**Crystals of three elements: formation energy and volume per atom**

Below are the formation energy and volume per atom of 7 crystals of three elements. The values are results of SevenNet-0 calculations carried out with SevenNet.

\begin{tabular}{lrrr}
\hline
crystal & structure & formation energy (eV/atom) & volume per atom (Å³) \\
\hline
MgCdSi & I-4m2 & 0.254 & 22.6 \\
CuAgSn2 & P-3m1 & -0.012 & 21.5 \\
Hg4Se3S & Pm & -0.186 & 29.9 \\
CrMoN2 & P3m1 & -0.423 & 9.7 \\
Al3NiPt & P3m1 & -0.810 & 15.1 \\
Pb2Sb2O7 & Fd-3m & -1.348 & 14.5 \\
Mg5ZnO6 & P-3m1 & -2.498 & 9.7 \\
\hline
\end{tabular}

The formation energy ranges from -2.498 eV/atom for Mg5ZnO6 to 0.254 eV/atom for MgCdSi. The formation energy and the volume per atom tend to increase together: crystals with a higher formation energy mostly have a larger volume per atom. The trend is broken by CrMoN2 and Pb2Sb2O7. With -0.423 eV/atom, CrMoN2 has a higher formation energy than Pb2Sb2O7 with -1.348 eV/atom, but the volume per atom of CrMoN2 (9.7 Å³) is smaller than that of Pb2Sb2O7 (14.5 Å³).